### Crystals of three elements: transverse speed of sound and minimum optical phonon frequency

Here are 8 crystals of three elements with their transverse speed of sound and minimum optical phonon frequency. The values come from rigid-ion Morse calculations run in LAMMPS 22 Jul 2025.

```
crystal              transverse speed of sound (km/s)  min. optical phonon at Γ (cm⁻¹)
ZrTi3O8 (Cmmm)                                    5.3                            200.5
Mg4ZnO5 (I4/m)                                    4.9                            199.5
MgCoO2 (R-3m)                                     4.4                            186.4
NiSnO3 (R3c)                                      3.9                            144.6
MgTiO3 (C2/m)                                     3.3                            112.2
MgGeO3 (Cm)                                       3.6                             99.6
Ti2Sn3O10 (P-42_1m)                               4.5                             91.4
CaZn6O7 (Imm2)                                    2.3                             53.9
```

At the top end for minimum optical phonon frequency is ZrTi3O8 with 200.5 cm⁻¹. At the bottom is CaZn6O7 with 53.9 cm⁻¹. As a rule, a higher minimum optical phonon frequency goes along with a higher transverse speed of sound in this table, though it doesn't hold for every pair. One exception is NiSnO3 compared with Ti2Sn3O10: the minimum optical phonon frequency of NiSnO3 is higher (144.6 cm⁻¹ against 91.4 cm⁻¹), but its transverse speed of sound is lower, at 3.9 km/s against 4.5 km/s.